This entry gives formation energy and volume per atom for 9 crystals that contain aluminium. The values come from MACE-MPA-0 calculations in MACE. The column for mean atomic mass is not computed. It is taken from the chemical formula.

| crystal | structure | formation energy (eV/atom) | mean atomic mass (u) | volume per atom (Å³) |
|---|---|---|---|---|
| Al7Pt3 | Im-3m | -0.7618 | 77.4 | 16.8 |
| Lu2TiAlO6 | I4/m | -3.3178 | 52.1 | 10.6 |
| Al2GaBN4 | Aem2 | -0.9936 | 23.8 | 9.6 |
| Al3Ni | Pnma | -0.4093 | 34.9 | 14.5 |
| Al3Au | I4/mmm | -0.0971 | 69.5 | 16.7 |
| Al5Ni | Amm2 | -0.1093 | 32.3 | 14.9 |
| TiAlWC | R3m | -0.4250 | 67.7 | 13.7 |
| Nb3AlCN3 | Pmm2 | -0.7601 | 45.0 | 10.7 |
| Al3Ag | I4/mmm | 0.0433 | 47.2 | 16.9 |

Formation energy and volume per atom tend to rise together. Where the formation energy is higher, the volume per atom is mostly larger. Compare Al3Ni with Al7Pt3. Al3Ni has the higher formation energy (-0.4093 eV/atom against -0.7618 eV/atom), but its volume per atom is smaller (14.5 Å³ against 16.8 Å³). Volume per atom ranges from 9.6 Å³ for Al2GaBN4 to 16.9 Å³ for Al3Ag.